# Table of density and mean nearest-neighbour distance for crystals of two elements

For 16 crystals of two elements, the density and mean nearest-neighbour distance below were calculated with PBEsol using VASP 6.6.1. Unlike the other columns, the mean atomic mass comes from the formula alone.

```
crystal    structure  density (g/cm³)  mean atomic mass (u)  mean nearest-neighbour distance (Å)
SiO2          C222_1             2.16                    20                                1.615
Si5C            P3m1             2.55                    25                                2.124
SrC2             P-1             3.32                    37                                1.760
FeSi     zinc blende             4.20                    42                                2.209
MgZr       CsCl type             4.52                    58                                3.020
Y2O3        P4_2/mcm             4.81                    45                                2.225
NbO2            Pbcn             5.96                    42                                1.963
MgSn3           Cmmm             6.32                    95                                3.228
NbAs2           C2/m             7.58                    81                                2.598
AuS      zinc blende             8.83                   115                                2.409
Mn3Pd          P-6m2             9.76                    68                                2.439
Ni7Pd           P2/m             9.77                    65                                2.445
CoPd3         P4/mmm            11.34                    95                                2.604
Hg2Pd         P4/mmm            12.91                   169                                2.776
VW         CsCl type            13.74                   117                                2.641
NiW             R-3m            15.08                   121                                2.646
```

The highest density belongs to NiW (15.08 g/cm³), the lowest density to SiO2 (2.16 g/cm³). As a rule, the density is higher where the mean atomic mass is higher. The tendency fails for MgSn3 compared with Ni7Pd: mean atomic mass 95 u against 65 u, yet density 6.32 g/cm³ against 9.77 g/cm³, so its density is lower despite its higher mean atomic mass. Although its atoms are heavier, MgSn3 is the less dense of the two because they take up more room: 24.98 Å³ per atom against 10.99 Å³ for Ni7Pd. MgZr is also an exception: its mean atomic mass is higher than that of NbO2 (58 u against 42 u), yet its density, 4.52 g/cm³, is lower than the 5.96 g/cm³ of NbO2. MgZr has heavier atoms than NbO2 but is still less dense, since its volume per atom of 21.21 Å³ exceeds the 11.61 Å³ of NbO2. Of the crystals, 3 contain silicon. Their mean density is 2.97 g/cm³, against 8.76 g/cm³ for the rest.